### Bulk modulus, maximum atomic spin moment and shear modulus for a set of crystals of three elements

For this exercise we took 8 crystals of three elements and calculated their bulk modulus, maximum atomic spin moment and shear modulus with PBE, using the unnamed code. The results are in the table.

| crystal | structure | bulk modulus (GPa) | max. spin moment of an atom (μB) | shear modulus (GPa) |
|---|---|---|---|---|
| Ti2MnB6 | R-3m | 230 | 2.166 | 204.7 |
| Nb3Cr2N5 | C2/m | 272 | 2.175 | 126.0 |
| CrWO6 | P4/mmm | 209 | 0.123 | 112.1 |
| CrHO2 | Pnma | 137 | 2.303 | 84.8 |
| SrMn2O4 | I4_1/a | 106 | 2.949 | 40.8 |
| FeNiF4 | Cmmm | 103 | 3.426 | 33.1 |
| MnCdTe2 | R3m | 37 | 4.318 | 12.5 |
| RbNiCl3 | P6_3/mmc | 16 | 1.481 | 4.4 |

The shear modulus and the bulk modulus tended to move together. Crystals whose shear modulus was higher mostly had a bulk modulus that was higher. Not all crystals followed this. Compared with Nb3Cr2N5, Ti2MnB6 had a higher shear modulus, 204.7 GPa against 126.0 GPa, and still a lower bulk modulus, 230 GPa against 272 GPa.